### Calculated work function and density of states near the Fermi level of films that contain germanium

The 15 films that contain germanium considered here were each calculated with r2SCAN, using VASP, and their work function and density of states near the Fermi level are collected in the table. The geometries were taken from an earlier relaxation with PBEsol.

```
crystal            crystal structure                    film  work function (eV)  DOS within 0.2 eV of the Fermi level (states/eV per atom)
Pt2SiGe(100)                    Pmma                   4.9 Å                4.82                                                       0.16
GeSb2Te4(10-11)                 R-3m                  11.0 Å                4.36                                                       0.23
Si4GeC(010)                     Imm2                   5.5 Å                4.90                                                       0.31
CoNiSiGe(010)                 Pmc2_1                  11.6 Å                4.35                                                       0.34
NiRuGe2(001)                  P2_1/m                  18.9 Å                4.59                                                       0.37
MnAlGe(100)                   P4/nmm                   9.6 Å                4.64                                                       0.39
CoNiSi2Ge2(11-20)                R3m                   3.9 Å                4.65                                                       0.45
Ni2SiGe(010)                  Pmc2_1                  11.2 Å                4.42                                                       0.47
Hf2Si3Ge(100)                     C2                   6.6 Å                4.10                                                       0.47
HfTiSi3Ge(100)                    C2                   4.3 Å                4.25                                                       0.53
Ca2GeSn(010)                       –  9 Å, Ca at the surface                3.54                                                       0.57
Ti2SiGe(100)                       –  7 Å, Ti at the surface                3.94                                                       0.61
TiWSi2Ge2(100)                    C2                   6.2 Å                4.43                                                       0.64
LaNi2Ge2(100)                 I4/mmm                   4.2 Å                3.93                                                       0.82
Hf3Ge2(100)                   P4/mbm                   7.1 Å                3.94                                                       0.98
```

In the majority of cases, the crystals of larger work function are those of lower density of states near the Fermi level. An exception is CoNiSi2Ge2(11-20). Its work function (4.65 eV) is larger than that of GeSb2Te4(10-11) (4.36 eV), yet its density of states near the Fermi level, 0.45 states/eV per atom, is higher than the 0.23 states/eV per atom of GeSb2Te4(10-11).